We calculated the ionisation energy, minimum direct gap and electron affinity of 11 films that contain silver with HSE06@PBE as implemented in GPAW, and the values are collected in the table. All crystal structures had been relaxed with LDA before these calculations.

```
crystal         crystal structure                    film  ionisation energy (eV)  minimum direct gap (eV)  electron affinity (eV)
AgGaS2(110)                 I-42d                   5.9 Å                     6.8                    2.694                     4.1
Ag3AuS2(0001)                 R32                  11.0 Å                     6.3                    1.792                     4.5
Ag6SO2(111)                     –   8 Å, S at the surface                     6.3                    2.133                     4.2
Ag2Se(100)                   Cmcm                   4.5 Å                     6.1                    2.808                     3.5
Ag6SeO2(111)                    –  8 Å, Se at the surface                     6.1                    2.147                     4.1
NaAg2SbS4(100)              I-42m                   9.1 Å                     6.1                    2.267                     4.0
YAgSe2(11-20)                P3m1                   4.1 Å                     6.0                    3.074                     3.1
Ag2O(111)                       –   8 Å, O at the surface                     6.0                    1.553                     4.5
AlAgTe2(110)                I-42d                  13.2 Å                     5.8                    2.328                     3.7
AgInTe2(110)                I-42d                   4.5 Å                     5.8                    2.327                     3.5
LiAgS(100)                   Cmcm                   6.8 Å                     5.7                    3.183                     2.7
```

With 3.183 eV, LiAgS(100) showed the largest minimum direct gap of all entries. At the other end, the minimum direct gap of Ag2O(111) was 1.553 eV. When the crystals were compared pairwise, the one with the larger electron affinity usually had the smaller minimum direct gap. An exception was AgGaS2(110), whose electron affinity of 4.1 eV exceeded the 3.5 eV of AgInTe2(110), while its minimum direct gap of 2.694 eV was larger than the 2.327 eV of AgInTe2(110). The mean minimum direct gap was 1.944 eV among the 3 crystals that contain oxygen and 2.559 eV among those that did not.